# Crystals of space group Pmm2: mean nearest-neighbour distance and formation energy

The values below are calculated, not measured. They give the mean nearest-neighbour distance and formation energy of 10 crystals of space group Pmm2, from PBE runs in VASP 6.6.1. The mean atomic mass is not a calculated result. It follows from the formula.

```
crystal     mean nearest-neighbour distance (Å)  mean atomic mass (u)  formation energy (eV/atom)
Pb4Te2SeS                                 3.087                   149                     -0.4584
IrMo3                                     2.729                   120                      0.0461
TaPb2BiO6                                 2.100                    90                     -1.7120
Mg3CdTe3S                                 2.663                    75                     -0.8739
ZrNi6Mo                                   2.500                    67                     -0.2694
NiMoSiGe                                  2.552                    64                     -0.1475
ZrTi2WSi4                                 2.580                    60                     -0.3567
Zr2HfTiN4                                 2.221                    58                     -1.6650
CrW3O12                                   1.788                    50                     -1.9689
Y2Sc3In3N8                                2.307                    48                     -0.9842
```

Of all crystals here, IrMo3 has the highest formation energy. Its value is 0.0461 eV/atom. The lowest formation energy belongs to CrW3O12, with -1.9689 eV/atom. In most cases, a crystal with a higher formation energy also has a larger mean nearest-neighbour distance. This is a tendency, not a law. Mg3CdTe3S and ZrNi6Mo are a counterexample. With -0.2694 eV/atom against -0.8739 eV/atom, ZrNi6Mo has the higher formation energy. But its mean nearest-neighbour distance is smaller: 2.500 Å, against 2.663 Å for Mg3CdTe3S.